## Values of substitution energy, maximum atomic spin moment and maximum gap near the Fermi level for a set of point defects in crystals that contain magnesium

Below are the substitution energy, maximum atomic spin moment and maximum gap near the Fermi level of 7 point defects in crystals that contain magnesium. None of these numbers comes from experiment. They were all calculated in VASP 6.6.1 at the HSE06 level.

| crystal | crystal structure | defect | substitution energy (eV) | max. spin moment of an atom (μB) | max. gap near the Fermi level (eV) |
|---|---|---|---|---|---|
| MgTe | R3m | As-doped, cell of 42 atoms | 2.3 | 0.308 | 2.1 |
| MgSe | zinc blende | Mn-doped, cell of 54 atoms | 0.7 | 4.495 | 3.4 |
| BaMgF4 | Cmc2_1 | Cu-doped, cell of 24 atoms | 5.5 | 0.832 | 4.9 |
| MgGeN2 | Pna2_1 | Bi-doped, cell of 32 atoms | 4.7 | 0.220 | 1.7 |
| MgMoO4 | C2/m | V-doped, cell of 24 atoms | 0.9 | 0.475 | 3.2 |
| MgO | rock salt | Ga-doped, cell of 32 atoms | 5.1 | 0.426 | 4.1 |
| MgSiO3 | C2/c | Bi-doped, cell of 40 atoms | 8.2 | 0.228 | 3.1 |

Which crystal has the largest maximum gap near the Fermi level? It is Cu-doped BaMgF4, at 4.9 eV. The smallest belongs to Bi-doped MgGeN2, at 1.7 eV. A rough rule holds in this set. A larger maximum gap near the Fermi level tends to come with a larger maximum atomic spin moment. Treat it as a tendency only. The trend does not hold for every pair. Compare Cu-doped BaMgF4 with Mn-doped MgSe. The maximum gap near the Fermi level of Cu-doped BaMgF4 is 4.9 eV, that of Mn-doped MgSe is 3.4 eV. But the maximum atomic spin moment of Cu-doped BaMgF4 is smaller, at 0.832 μB against 4.495 μB.

We treat neutral defects only. Their energies assume the atoms come from, or go to, the pure elements.